The table lists bulk modulus and mean nearest-neighbour distance for 11 crystals of three elements. All values were calculated with PET-OMAD-S in UPET 0.3.1.

```
crystal          structure  bulk modulus (GPa)  mean nearest-neighbour distance (Å)
WSiC2                P-4m2                 233                                 1.93
BaNbO3    cubic perovskite                 178                                 2.21
LiNbO3              P4/mbm                 146                                 2.05
Cu4AuSn                 C2                 133                                 2.62
Cu8SbAs3              Amm2                 113                                 2.47
Zn3BeS4              P-43m                  80                                 2.20
Pt2TeS              P2_1/m                  74                                 2.39
Ge6SeS5              P-3m1                  70                                 2.68
LiAlS2               I-42d                  46                                 2.30
Mg2TeSe              P-4m2                  38                                 2.64
Ag2ICl                P3m1                  33                                 2.62
```

For bulk modulus, the top value is 233 GPa, for WSiC2. The bottom value is 33 GPa, for Ag2ICl. There is a tendency here. Crystals with a larger mean nearest-neighbour distance usually have a lower bulk modulus.

Compare Cu4AuSn with LiAlS2. Cu4AuSn has the larger mean nearest-neighbour distance (2.62 Å against 2.30 Å), but its bulk modulus is higher (133 GPa against 46 GPa). The mean nearest-neighbour distance is almost equal for BaNbO3 (2.21 Å) and Zn3BeS4 (2.20 Å). The bulk modulus is not: 178 GPa against 80 GPa.